# Computed values of minimum direct gap and volume per atom for crystals that contain silver

The table lists the minimum direct gap and volume per atom of 6 crystals that contain silver, calculated with r2SCAN+rVV10 in the unnamed plane-wave code. The column of mean atomic mass depends only on the formula of each crystal, not on the calculations.

```
crystal             minimum direct gap (eV)  volume per atom (Å³)  mean atomic mass (u)
TaNbAg2O6 (R-3)                         2.0                  12.0                  58.6
Zn2AlAgTe4 (I-42m)                      1.6                  29.2                  97.0
GaAgO2 (R-3m)                           2.3                  11.8                  52.4
AgPN2 (I-42d)                           3.1                  10.9                  41.7
AgGaS2 (P3m1)                           1.5                  18.6                  60.4
Ca2AlAgTe4 (I-42m)                      2.2                  36.6                  90.7
```

The largest and smallest values of the volume per atom are those of Ca2AlAgTe4 (36.6 Å³) and AgPN2 (10.9 Å³). The volume per atom and the mean atomic mass tend to increase together across the table. Although Ca2AlAgTe4 has a larger volume per atom than Zn2AlAgTe4 (36.6 Å³ and 29.2 Å³), its mean atomic mass of 90.7 u is lower than the 97.0 u of Zn2AlAgTe4. Calculations of this kind do not establish whether all of these crystals can be synthesized, and some of them exist only hypothetically.